Exciton binding energy and refractive index at 589 nm with excitons, computed for crystals that contain tin

The table below lists exciton binding energy and refractive index at 589 nm with excitons for 10 crystals that contain tin, all calculated with G0W0+BSE in VASP 6.6.1. Relaxed structures served as input, obtained beforehand with HSE06.

<table>
<tr><th>crystal</th><th>binding energy of the lowest direct exciton (eV)</th><th>refractive index at 589 nm, with excitons</th></tr>
<tr><td>BaSnPbO4 (Cmc2_1)</td><td>0.611</td><td>2.31</td></tr>
<tr><td>Ba2TiSnO6 (Fm-3m)</td><td>0.736</td><td>2.29</td></tr>
<tr><td>Ba2TiSnO6 (P4mm)</td><td>0.855</td><td>2.19</td></tr>
<tr><td>Ba2ZrSnO6 (Fm-3m)</td><td>0.683</td><td>2.03</td></tr>
<tr><td>Li8ZrSnO8 (Amm2)</td><td>1.376</td><td>1.79</td></tr>
<tr><td>Li8TiSnO8 (Amm2)</td><td>1.512</td><td>1.78</td></tr>
<tr><td>Li8GeSnO8 (Amm2)</td><td>1.315</td><td>1.74</td></tr>
<tr><td>Li8SiSnO8 (Amm2)</td><td>1.405</td><td>1.70</td></tr>
<tr><td>SnSiO4 (F-43m)</td><td>1.818</td><td>1.44</td></tr>
<tr><td>Li2SnF6 (P321)</td><td>2.655</td><td>1.42</td></tr>
</table>

Between BaSnPbO4, at 0.611 eV, and Li2SnF6, at 2.655 eV, lie all other exciton binding energies of the table. In most cases, a crystal whose exciton binding energy is larger has a lower refractive index at 589 nm with excitons. Against the trend, Ba2TiSnO6 (Fm-3m) combines a larger exciton binding energy than Ba2ZrSnO6 (0.736 eV versus 0.683 eV) with a higher refractive index at 589 nm with excitons (2.29 versus 2.03).